The table below lists minimum optical phonon frequency and shear modulus for 12 crystals that contain gallium, calculated with PET-OMAD-S in UPET.

| crystal | min. optical phonon at Γ (cm⁻¹) | shear modulus (GPa) |
|---|---|---|
| VGaFe2 (Heusler) | 221.1 | 118 |
| ScGaInN3 (P3m1) | 111.7 | 94 |
| Y6ScGaN8 (R-3m) | 50.2 | 90 |
| ScAl3Ga2N6 (P3m1) | 70.1 | 82 |
| Ti4Al3Ga (Cmmm) | 144.6 | 63 |
| Ti2GaCu (P4/mmm) | 124.4 | 43 |
| GaB2Sb3 (P3m1) | 50.2 | 39 |
| GaInAsN (P3m1) | 65.2 | 36 |
| LuGaSn (Imma) | −57.4 | 21 |
| Ga2InBi2As (Cm) | 29.8 | 19 |
| GaCd2AgSe4 (I-42m) | 38.1 | 17 |
| AlGaHgTe4 (I-4) | 38.2 | 17 |

VGaFe2 has the highest minimum optical phonon frequency here, at 221.1 cm⁻¹, and LuGaSn the lowest, at −57.4 cm⁻¹. Crystals with a higher minimum optical phonon frequency tend to have a higher shear modulus as well, though not in every case. Ti2GaCu and Y6ScGaN8 go against this tendency. Ti2GaCu has the higher minimum optical phonon frequency (124.4 cm⁻¹ against 50.2 cm⁻¹), yet its shear modulus is lower (43 GPa against 90 GPa).

A reminder on reading the phonon table: frequencies given as negative numbers are imaginary frequencies, and they show that the structure is unstable in this form.